Computed values of maximum shift of a host atom, defect formation energy and outward shift of the neighbours for point defects in crystals that contain bismuth

GPAW 26.7.0 calculations with PBE provided the maximum shift of a host atom, defect formation energy and outward shift of the neighbours of the 9 point defects in crystals that contain bismuth in the table.

| crystal | crystal structure | defect | max. shift of a host atom (Å) | defect formation energy (eV) | mean outward shift of neighbours (Å) |
|---|---|---|---|---|---|
| AlWBi | I4mm | W vacancy, cell of 26 atoms | 0.14 | -0.4 | 0.0 |
| Bi3As5 | R3m | Bi-on-As antisite (next to 3 Bi), cell of 32 atoms | 0.17 | 0.6 | 0.2 |
| Ga2BiAs | P-4m2 | As-on-Bi antisite, cell of 32 atoms | 0.19 | -0.7 | -0.2 |
| TlBiSe2 | R-3m | Bi-on-Tl antisite, cell of 28 atoms | 0.20 | 1.3 | -0.2 |
| GeBi2Te2Se2 | – | Ge vacancy, sheet, cell of 27 atoms | 0.24 | 1.4 | -0.2 |
| BiSbTe2Se | – | Te vacancy (next to 2 Bi and 1 Sb), sheet, cell of 19 atoms | 0.29 | 1.3 | -0.1 |
| Bi3SbTe6 | – | Te vacancy (site 4 of 6), sheet, cell of 19 atoms | 0.30 | 1.7 | -0.1 |
| Bi2SeO2 | I4/mmm | Se-on-Bi antisite, cell of 25 atoms | 0.35 | 2.8 | 0.0 |
| La2TiBiO6 | R3 | La vacancy (site 2 of 2), cell of 29 atoms | 1.44 | 3.9 | 0.3 |

The La vacancy in La2TiBiO6 has the largest maximum shift of a host atom in the table, 1.44 Å. The smallest value, 0.14 Å, belongs to the W vacancy in AlWBi. In general, the defect formation energy is higher where the maximum shift of a host atom is larger. The As-on-Bi antisite in Ga2BiAs and the W vacancy in AlWBi are one exception. The As-on-Bi antisite in Ga2BiAs has the larger maximum shift of a host atom of the two, 0.19 Å compared with 0.14 Å, while its defect formation energy, -0.7 eV, is lower than that of the W vacancy in AlWBi, -0.4 eV. Defect energies are stated for neutral defects, with the pure elements as the reservoir for atoms added or removed.